## Table of band gaps for crystals of space group Cm that contain tellurium

I calculated the band gaps of 9 crystals of space group Cm that contain tellurium with WC in GPAW, and the table below lists the results. The geometries come from an earlier relaxation with r2SCAN. The column with mean atomic mass is taken from the formula, not from any calculation.

| crystal | band gap (eV) | mean atomic mass (u) |
|---|---|---|
| Cd5HgTe6 | 0.291 | 127 |
| Zn5HgTe6 | 0.720 | 108 |
| Cs4TeSe5 | 0.748 | 105 |
| Zn5CdTe6 | 0.959 | 100 |
| MgZn4CdTe6 | 1.003 | 97 |
| Mg5HgTe6 | 1.552 | 91 |
| Ga4GeSb2Te | 0.000 | 90 |
| Mg4ZnCdTe6 | 1.630 | 87 |
| Be5HgTe6 | 1.638 | 84 |

Be5HgTe6 has the largest band gap in the table, 1.638 eV, and Ga4GeSb2Te the smallest, 0.000 eV. Where the band gap is larger, the mean atomic mass tends to be lower, with some exceptions. Compare Cs4TeSe5 with Ga4GeSb2Te: the first has the larger band gap (0.748 eV against 0.000 eV) and still the higher mean atomic mass (105 u against 90 u).